Calculations with MACE-MPA-0 in MACE 0.3.16 give the mean nearest-neighbour distances of 14 crystals of space group Pmma. The table collects the results. The mean atomic mass in the table was not computed. It is fixed by the chemical formula.

```
crystal     mean nearest-neighbour distance (Å)  mean atomic mass (u)
LiZnFe2As2                                2.439                  55.6
LaHfNO2                                   2.153                  72.7
NbVO4                                     1.903                  34.6
ZrSiO4                                    1.742                  30.6
WTeO6                                     1.918                  50.9
AgRu                                      2.596                 104.5
TaNbN2                                    2.217                  75.5
ZrTiO4                                    2.008                  33.8
LaZrNO2                                   2.155                  55.2
Si3Ge                                     2.381                  39.2
AgMo                                      2.675                 101.9
LaTiNO2                                   2.086                  46.6
TiPd                                      2.739                  77.1
WGeO5                                     1.905                  48.1
```

On the whole, the mean atomic mass is higher where the mean nearest-neighbour distance is larger. This is a tendency, not a law. Compare Si3Ge and LaHfNO2. The mean nearest-neighbour distance of Si3Ge is larger, at 2.381 Å against 2.153 Å. Yet its mean atomic mass is lower: 39.2 u against 72.7 u.